## Calculated mean nearest-neighbour distance and bulk modulus of crystals of three elements

The table lists the mean nearest-neighbour distance and bulk modulus of 15 crystals of three elements. All values were calculated with revPBE+D3(BJ) in SIESTA.

```
crystal           mean nearest-neighbour distance (Å)  bulk modulus (GPa)
In2SeS (P-3m1)                                 2.6156               35.78
Cd3Se2S (I-4m2)                                2.6015               53.28
In4As3P (P-43m)                                2.6005               58.55
In2AsP (P-4m2)                                 2.5847               61.96
In4AsP3 (P-43m)                                2.5686               63.49
Mg3Se2S (I-4m2)                                2.5118               51.88
Al2CdS4 (spinel)                               2.4270               89.45
Ga2SeS (P-3m1)                                 2.4254               37.50
Al3AsP2 (P3m1)                                 2.3634               85.54
ZnAl2S4 (spinel)                               2.3458               95.05
MgSnN2 (R3m)                                   2.0595              116.06
ZnSnN2 (P3m1)                                  2.0524              126.39
MgGeN2 (R3m)                                   1.8933              131.16
ZnGeN2 (P3m1)                                  1.8909              140.51
ZnSiN2 (P3m1)                                  1.7775              178.57
```

No crystal in the table has a bulk modulus above that of ZnSiN2, which is 178.57 GPa. None has a bulk modulus below that of In2SeS, which is 35.78 GPa. In most cases, the crystal with the higher bulk modulus has the smaller mean nearest-neighbour distance. In2AsP and Ga2SeS go against this tendency. The bulk modulus of In2AsP is higher, at 61.96 GPa against 37.50 GPa. Yet its mean nearest-neighbour distance is larger, at 2.5847 Å against 2.4254 Å. Consider the 5 crystals that contain nitrogen. Their bulk modulus has a mean of 138.54 GPa. The other crystals have a mean bulk modulus of 63.25 GPa. Take ZnSiN2 178.57 GPa, ZnGeN2 140.51 GPa, ZnSnN2 126.39 GPa. These crystals differ in one element only, which moves down its group. The bulk modulus falls every time.